The formation energy, density and mean nearest-neighbour distance listed here for 11 crystals of space group P4/mmm are calculated values. We obtained them with MS2 in GPAW. Keep in mind that the mean atomic mass is fixed by the formula alone and is not a calculated result.

```
crystal  mean atomic mass (u)  formation energy (eV/atom)  density (g/cm³)  mean nearest-neighbour distance (Å)
ScHF2                    21.0                     -2.7208              2.2                               1.9824
GaHF2                    27.2                     -1.5525              3.6                               1.8117
SbHF2                    40.2                     -1.1661              3.4                               2.1141
ScInN2                   46.9                     -0.8802              6.5                               2.2826
FeNi                     57.3                     -0.0821              8.6                               2.4963
MgZnSe2                  61.9                     -0.8536              5.3                               2.6868
TiCo2Ir                  89.5                     -0.4544             12.2                               2.5771
Fe2NiPt                  91.4                     -0.1502             12.3                               2.5320
NbCo2Ir                 100.7                     -0.3540             13.2                               2.6167
TaCo2Ir                 122.8                     -0.4158             16.1                               2.6159
TaIr                    186.6                     -0.5845             19.9                               2.7809
```

Across the table, a higher density tends to go with a higher formation energy. TaIr and FeNi go against this tendency. TaIr has the higher density of the two (19.9 g/cm³ against 8.6 g/cm³), yet its formation energy (-0.5845 eV/atom) is lower than that of FeNi (-0.0821 eV/atom).

The 3 crystals that contain fluorine have a mean formation energy of -1.8131 eV/atom. The others have a mean of -0.4718 eV/atom. The formation energy ranges from -2.7208 eV/atom for ScHF2 to -0.0821 eV/atom for FeNi.